### Table of formation energy, shear modulus and mean nearest-neighbour distance for crystals that contain platinum

We computed the formation energy, shear modulus and mean nearest-neighbour distance of 10 crystals that contain platinum with PET-OMat-S in UPET 0.3.1. The values are listed below.

| crystal | formation energy (eV/atom) | shear modulus (GPa) | mean nearest-neighbour distance (Å) |
|---|---|---|---|
| Pd3PtGe4 (Cmc2_1) | -0.460 | 45 | 2.51 |
| SrAlPt (P-6m2) | -0.804 | 15 | 2.80 |
| NiPdPt4Si3 (Pm) | -0.644 | 53 | 2.40 |
| MnCoNi3Pt3 (P-4m2) | -0.173 | 83 | 2.59 |
| Pt2WSi3 (Pmc2_1) | -0.497 | 88 | 2.45 |
| Fe2CoNi3Pt2 (Pmm2) | -0.148 | 93 | 2.52 |
| La2AuPt (Amm2) | -1.014 | 18 | 3.08 |
| MnNi4Pd2Pt (P4mm) | -0.081 | 74 | 2.56 |
| CoPt2RuSi4 (Pm) | -0.615 | 85 | 2.39 |
| Sr2PdPt3 (R-3m) | -0.814 | 44 | 2.94 |

The highest formation energy in the table belongs to MnNi4Pd2Pt, with -0.081 eV/atom, and the lowest formation energy to La2AuPt, with -1.014 eV/atom. In most cases, a higher shear modulus goes together with a higher formation energy. A comparison of Pt2WSi3 with MnNi4Pd2Pt runs against this tendency: Pt2WSi3 has a higher shear modulus (88 GPa against 74 GPa), and yet its formation energy, -0.497 eV/atom, is lower than the -0.081 eV/atom of MnNi4Pd2Pt. CoPt2RuSi4 and Pd3PtGe4 are likewise an exception, since CoPt2RuSi4 has the higher shear modulus, 85 GPa compared with 45 GPa, but a formation energy that is lower: -0.615 eV/atom compared with -0.460 eV/atom. The 4 crystals that contain nickel have a mean formation energy of -0.262 eV/atom, compared with -0.701 eV/atom for the remaining crystals.